### Table of computed densities of states near the Fermi level for crystals of space group Cmmm

For 10 crystals of space group Cmmm, the densities of states near the Fermi level given here were obtained from calculations with LDA, performed in VASP 6.6.1. The calculations rest on crystal structures obtained beforehand by relaxation with PBEsol. The mean atomic mass follows from the formula of each compound and is included for reference, not as a calculated result.

| crystal | DOS within 0.2 eV of the Fermi level (states/eV per atom) | mean atomic mass (u) |
|---|---|---|
| TiVO4 | 0.50 | 27.13 |
| TiAl2 | 0.44 | 33.94 |
| Ti3MoN4 | 0.43 | 36.95 |
| ZrTi2NbN4 | 0.42 | 41.99 |
| NbCrS4 | 0.58 | 45.52 |
| MnCu3 | 0.51 | 61.39 |
| Fe2CoAg | 0.70 | 69.62 |
| HfTiC | 0.62 | 79.46 |
| Fe2CoIr | 1.01 | 90.71 |
| VW | 0.84 | 117.39 |

The mean atomic mass and the density of states near the Fermi level vary largely in the same direction: a higher mean atomic mass usually coincides with a higher density of states near the Fermi level. One deviation concerns ZrTi2NbN4 and TiVO4. The mean atomic mass is higher for ZrTi2NbN4, at 41.99 u against 27.13 u, but the density of states near the Fermi level of ZrTi2NbN4, 0.42 states/eV per atom, is lower than that of TiVO4, 0.50 states/eV per atom.